**A computational survey of density, formation energy and mean nearest-neighbour distance in crystals of space group Pmm2 that contain arsenic**

The density, formation energy and mean nearest-neighbour distance of 16 crystals of space group Pmm2 that contain arsenic were determined by PET-OMat-S calculations in UPET and are presented below. Unlike the other columns, the mean atomic mass is determined by the formula alone and not by the calculations.

```
crystal       mean atomic mass (u)  density (g/cm³)  formation energy (eV/atom)  mean nearest-neighbour distance (Å)
Y2ScAsN4                      44.2             4.70                      -1.037                                2.210
CaMgAsI                       66.6             2.96                      -0.917                                2.760
Al6As4PN                      42.2             3.44                      -0.530                                2.261
AlGaAsP                       50.7             3.79                      -0.456                                2.417
Ga6AsP5                       54.0             4.21                      -0.402                                2.391
Al2In2SbAs2P                  73.3             4.49                      -0.281                                2.533
GaInAsP                       72.6             4.81                      -0.277                                2.487
B3AsP2                        28.2             3.76                      -0.270                                1.987
Ga3In3As5P                    79.9             5.08                      -0.268                                2.522
Ga2B2AsN3                     34.8             4.62                      -0.248                                1.772
MnNiAs                        62.9             7.85                      -0.204                                2.381
Ga4BiAs3                      89.1             5.68                      -0.202                                2.531
AlGa5Sb5As                    88.3             5.07                      -0.171                                2.647
Ga4SbAs2N                     70.6             5.47                      -0.148                                2.265
In4Sb2AsP                    101.1             5.23                      -0.144                                2.731
GaInBiAs                     117.1             6.16                      -0.069                                2.659
```

Among the crystals considered, GaInBiAs has the highest formation energy (-0.069 eV/atom), while Y2ScAsN4 has the lowest (-1.037 eV/atom). In general, the formation energy is higher where the density is higher, although the relation is not strict. One departure from the trend concerns Y2ScAsN4 and B3AsP2: the density of Y2ScAsN4 is higher (4.70 g/cm³ versus 3.76 g/cm³), yet its formation energy (-1.037 eV/atom) is lower than that of B3AsP2 (-0.270 eV/atom). Y2ScAsN4 and Ga2B2AsN3 are almost identical in density, with 4.70 g/cm³ and 4.62 g/cm³, but differ markedly in formation energy: -1.037 eV/atom against -0.248 eV/atom. It should be borne in mind that such calculations do not indicate whether every crystal listed can be made. Some are known only on paper.